**Density of states near the Fermi level and mean nearest-neighbour distance for crystals that contain silicon**

For 9 crystals that contain silicon, I calculated the density of states near the Fermi level and mean nearest-neighbour distance with PBE, using Quantum ESPRESSO. The values are collected below. Note that the mean atomic mass column comes from the chemical formula, not from the calculations.

```
crystal   structure  DOS within 0.2 eV of the Fermi level (states/eV per atom)  mean atomic mass (u)  mean nearest-neighbour distance (Å)
Ta3Si5Ge         Cm                                                       0.28                 83.99                               2.6927
Hf4ZnSi        I422                                                       1.03                134.57                               2.7641
TiSi2      fluorite                                                       1.06                 34.68                               2.5753
TiSi2          Cmcm                                                       0.27                 34.68                               2.5034
SiSn           R-3m                                                       0.23                 73.40                               2.5713
CoNiSi4        R-3m                                                       0.19                 38.33                               2.3106
SiGe4Sn3       Amm2                                                       0.09                 84.34                               2.5671
SiGeSn2        P3m1                                                       0.25                 84.53                               2.6500
ZrTaSi2        Pmmm                                                       0.53                 82.09                               2.6683
```

On the whole, the density of states near the Fermi level follows the mean nearest-neighbour distance: where the mean nearest-neighbour distance is larger, the density of states near the Fermi level is usually higher too. An exception is Ta3Si5Ge: its mean nearest-neighbour distance (2.6927 Å) is larger than that of TiSi2 (fluorite) (2.5753 Å), yet its density of states near the Fermi level (0.28 states/eV per atom) is lower than that of TiSi2 (fluorite) (1.06 states/eV per atom).

The same departure from the tendency appears for SiSn and TiSi2 (Cmcm). Although SiSn has the larger mean nearest-neighbour distance of the two (2.5713 Å versus 2.5034 Å), its density of states near the Fermi level is lower: 0.23 states/eV per atom against 0.27 states/eV per atom. CoNiSi4 shows the smallest mean nearest-neighbour distance (2.3106 Å), and Hf4ZnSi the largest (2.7641 Å).